This table lists the maximum atomic spin moment and volume per atom of 14 crystals of space group P2/m, which I calculated with PBEsol in Quantum ESPRESSO 7.5.

| crystal | max. spin moment of an atom (μB) | volume per atom (Å³) |
|---|---|---|
| Mn3NiF8 | 4.109 | 12.3 |
| Mn3CuF8 | 4.098 | 12.3 |
| MnCr3Te4 | 3.736 | 21.3 |
| MnCr3Se4 | 3.708 | 17.3 |
| FeNiPd2 | 3.082 | 13.0 |
| FeCoNiPd | 2.860 | 11.8 |
| FeCo2Ni | 2.562 | 10.6 |
| CrCoSb4 | 1.897 | 20.4 |
| Co4NiCu2Pt | 1.791 | 11.4 |
| CoNiRu2 | 1.787 | 12.3 |
| CoNi2Cu | 1.729 | 10.6 |
| Co5NiCu2 | 1.719 | 10.6 |
| ZrTi2VS8 | 0.716 | 18.4 |
| FeCoSb4 | 0.578 | 19.5 |

The maximum atomic spin moment and the volume per atom do not follow each other in any clear way here.